# Screening of crystals of space group C222: band gaps

The table below lists the band gaps of 11 crystals of space group C222, calculated with AM05 in VASP 6.6.1. All structures were first relaxed using PBE, and the present calculations were performed on these relaxed structures. The mean atomic mass is determined by the formula of each crystal and is therefore independent of the calculations.

```
crystal     mean atomic mass (u)  band gap (eV)
ZrSi2O6                     27.0          5.176
Si2GeO6                     25.0          4.343
Ti3SnO8                     32.5          2.302
CdAuPb8                    196.7          0.000
Si2CO6                      18.2          5.847
TiSi2O6                     22.2          4.042
Sc4GeSnTe8                  99.4          0.244
TiSn3O8                     44.3          2.403
HfSi2O6                     36.7          5.021
Si2SnO6                     30.1          3.236
AuHgPb8                    205.5          0.000
```

Moving down the group for the element that varies gives TiSi2O6 4.042 eV, ZrSi2O6 5.176 eV, HfSi2O6 5.021 eV, a sequence in which the band gap follows no single direction. For most pairs of crystals in the table, the one with the higher mean atomic mass has the smaller band gap.

An exception is ZrSi2O6. Its mean atomic mass (27.0 u) is higher than that of TiSi2O6 (22.2 u), yet its band gap, 5.176 eV, is larger than the 4.042 eV of TiSi2O6. The 8 crystals that contain oxygen have a mean band gap of 4.046 eV, compared with 0.081 eV for the remaining ones.